Density, birefringence, refractive index and minimum optical phonon frequency of crystals of three elements

We calculated the density, birefringence, refractive index and minimum optical phonon frequency of 10 crystals of three elements with PBEsol, using VASP, and the results are collected in the table.

\begin{tabular}{lrrrr}
\hline
crystal & density (g/cm³) & birefringence, extraordinary less ordinary index & long-wavelength refractive index & min. optical phonon at Γ (cm⁻¹) \\
\hline
NaBiF6 (Fm-3m) & 3.607 & 0.0000 & 1.4 & -28 \\
ScAsO4 (I-4) & 2.243 & 0.0048 & 1.6 & 64 \\
SrPbF4 (P4/mmm) & 6.214 & -0.0268 & 1.7 & 80 \\
HfSiO4 (I-4m2) & 6.674 & 0.0399 & 2.0 & 162 \\
CsLiS (P4/nmm) & 3.797 & -0.0608 & 2.1 & 60 \\
Sr3SeS2 (P-3m1) & 4.053 & -0.0042 & 2.2 & 85 \\
GaBN2 (R3m) & 5.264 & 0.0517 & 2.3 & 260 \\
ZnGa2S4 (P-42m) & 3.915 & -0.0161 & 2.5 & 98 \\
CuPN2 (I-42d) & 5.374 & -0.0326 & 2.6 & 119 \\
ZrCoP (half-Heusler) & 6.708 & 0.0000 & 4.2 & 267 \\
\hline
\end{tabular}

The highest minimum optical phonon frequency in the table belongs to ZrCoP, at 267 cm⁻¹, and the lowest to NaBiF6, at -28 cm⁻¹. The density and the minimum optical phonon frequency tend to move together. A higher density usually comes with a higher minimum optical phonon frequency, but not in every case. One exception is SrPbF4 compared with GaBN2. Although the density of SrPbF4 is higher, at 6.214 g/cm³ against 5.264 g/cm³, its minimum optical phonon frequency of 80 cm⁻¹ is lower than the 260 cm⁻¹ of GaBN2.

The negative entries here are not frequencies below zero in any physical sense. They mark imaginary frequencies, which show that this form of the structure is unstable.